Calculations with PBEsol, run in CP2K, provide the elastic constant C12, shear modulus and minimum optical phonon frequency of the 12 crystals that contain tin listed below.

```json
[
  {"crystal": "SnSiO4", "structure": "F-43m", "C12 (GPa)": 90, "shear modulus (GPa)": 22.5, "min. optical phonon at Γ (cm⁻¹)": -133.14},
  {"crystal": "Ge7Sn8C", "structure": "F-43m", "C12 (GPa)": 36, "shear modulus (GPa)": 27.1, "min. optical phonon at Γ (cm⁻¹)": 35.92},
  {"crystal": "Ge4SnTe2S3", "structure": "R3m", "C12 (GPa)": 26, "shear modulus (GPa)": 23.3, "min. optical phonon at Γ (cm⁻¹)": 38.55},
  {"crystal": "Ti3SnS8", "structure": "P-4", "C12 (GPa)": 6, "shear modulus (GPa)": 10.3, "min. optical phonon at Γ (cm⁻¹)": 54.42},
  {"crystal": "GeSnPCl", "structure": "R3m", "C12 (GPa)": 28, "shear modulus (GPa)": 24.0, "min. optical phonon at Γ (cm⁻¹)": 83.22},
  {"crystal": "Ba2ZrSnO6", "structure": "P4/mmm", "C12 (GPa)": 90, "shear modulus (GPa)": 95.5, "min. optical phonon at Γ (cm⁻¹)": 88.80},
  {"crystal": "AuPd2Sn", "structure": "P4/mmm", "C12 (GPa)": 132, "shear modulus (GPa)": 38.0, "min. optical phonon at Γ (cm⁻¹)": 89.23},
  {"crystal": "PdSn2", "structure": "fluorite", "C12 (GPa)": 66, "shear modulus (GPa)": 21.5, "min. optical phonon at Γ (cm⁻¹)": 127.24},
  {"crystal": "Ni2AuSn", "structure": "Heusler", "C12 (GPa)": 160, "shear modulus (GPa)": 33.1, "min. optical phonon at Γ (cm⁻¹)": 134.86},
  {"crystal": "TaCoSn", "structure": "half-Heusler", "C12 (GPa)": 97, "shear modulus (GPa)": 87.7, "min. optical phonon at Γ (cm⁻¹)": 181.47},
  {"crystal": "GeSnC6", "structure": "P-42m", "C12 (GPa)": 143, "shear modulus (GPa)": 176.2, "min. optical phonon at Γ (cm⁻¹)": 204.74},
  {"crystal": "VCoSn", "structure": "half-Heusler", "C12 (GPa)": 99, "shear modulus (GPa)": 53.3, "min. optical phonon at Γ (cm⁻¹)": 221.42}
]
```

The extremes of the minimum optical phonon frequency in this set are VCoSn, at 221.42 cm⁻¹, and SnSiO4, at −133.14 cm⁻¹, the former being the highest and the latter the lowest. As a rule, those crystals whose elastic constant C12 is higher also have a minimum optical phonon frequency that is higher. An exception is SnSiO4 compared with GeSnPCl. Its elastic constant C12 is higher: 90 GPa versus 28 GPa. Its minimum optical phonon frequency is lower: −133.14 cm⁻¹ versus 83.22 cm⁻¹. Ni2AuSn and VCoSn also run against the tendency: the elastic constant C12 is higher for Ni2AuSn, at 160 GPa compared with 99 GPa, while the minimum optical phonon frequency of Ni2AuSn, 134.86 cm⁻¹, is lower than that of VCoSn, 221.42 cm⁻¹.

A phonon frequency shown as negative in the table is in fact imaginary, and the occurrence of such a frequency means that this form of the structure is not stable.